## Table of transverse speed of sound, volume per atom and Young's modulus for crystals that contain tungsten

The table below lists transverse speed of sound, volume per atom and Young's modulus for 13 crystals that contain tungsten, calculated with PET-OMat-S in UPET.

```
crystal,structure,transverse speed of sound (km/s),volume per atom (Å³),Young's modulus (GPa)
TiW2MoSi8,Cmmm,4.43,13.73,349.04
Cr2W3MoN6,R3,4.27,9.54,547.52
Ag3W5,C2/m,1.61,16.59,114.07
Ta2W3MoN6,P3m1,2.08,12.32,149.18
HfW,Cmmm,1.63,18.41,120.49
VW2Si6,Immm,4.33,13.43,361.49
V7WN8,P-3m1,5.61,8.95,574.36
ZrWSi2Ge2,C2,3.53,15.88,251.67
Ti3WO8,C2/m,3.84,11.12,221.00
Ru2W,P-3m1,2.17,14.91,186.76
CrOsW2O12,Imm2,4.05,13.95,239.64
W2SiGeO8,Cmm2,3.75,10.55,282.96
Ta2Nb2WGe5,R-3m,1.80,18.11,91.09
```

Of all entries, HfW shows the largest volume per atom and V7WN8 the smallest: 18.41 Å³ against 8.95 Å³. The table shows a tendency for volume per atom to be smaller where Young's modulus is higher. ZrWSi2Ge2 and Ta2W3MoN6 do not fit this pattern. Young's modulus is higher for ZrWSi2Ge2 (251.67 GPa against 149.18 GPa), while its volume per atom is larger (15.88 Å³ against 12.32 Å³). Some of these crystals exist only on paper. Calculations of this kind cannot show whether all of them can be made.